This page gives calculated Young's modulus, mean nearest-neighbour distance and Debye temperature for 16 crystals of three elements. The calculations were done in SevenNet at the SevenNet-l3i5 level.

```
crystal          structure  Young's modulus (GPa)  mean nearest-neighbour distance (Å)  elastic Debye temperature (K)
Hf7NbN8               C2/m                    288                                 2.23                            426
NbGeC2                P3m1                    179                                 2.04                            475
Mg3CdO4              Pm-3m                    194                                 2.22                            596
Ce2TiO6              P-3m1                    184                                 2.18                            476
CsK3Br4              Im-3m                     17                                 3.60                            144
NaAgSe              P4/mmm                     26                                 2.85                            164
HfVN2                P-6m2                    313                                 2.15                            519
W2MoC3                  Cm                    456                                 2.20                            554
In3SbAs2              P3m1                     46                                 2.71                            189
TaSbO5                  P1                    191                                 1.95                            463
CdAuP3                C2/m                     38                                 2.33                            177
BaTaO3    cubic perovskite                    204                                 2.24                            414
GeSnTe2             P4/mmm                     69                                 3.11                            226
Ho2ZnPd             P4/mmm                     53                                 3.05                            171
Ti3SiC4              P-43m                     92                                 1.98                            436
Mn6AlIn               Pm-3                    147                                 2.29                            384
```

The highest Debye temperature in the table belongs to Mg3CdO4 (596 K), the lowest Debye temperature to CsK3Br4 (144 K). There is a rough trend that the Young's modulus is higher where the Debye temperature is higher. NbGeC2 and BaTaO3 go the other way. Although the Debye temperature of NbGeC2 (475 K) is higher than that of BaTaO3 (414 K), the Young's modulus of NbGeC2 (179 GPa) is lower than that of BaTaO3 (204 GPa). Ce2TiO6 and Hf7NbN8 also go against the trend: the Debye temperature of Ce2TiO6 is higher (476 K against 426 K), yet its Young's modulus is lower (184 GPa against 288 GPa). Looking at the 4 crystals that contain oxygen, their Debye temperature averages 487 K. The other crystals average 322 K.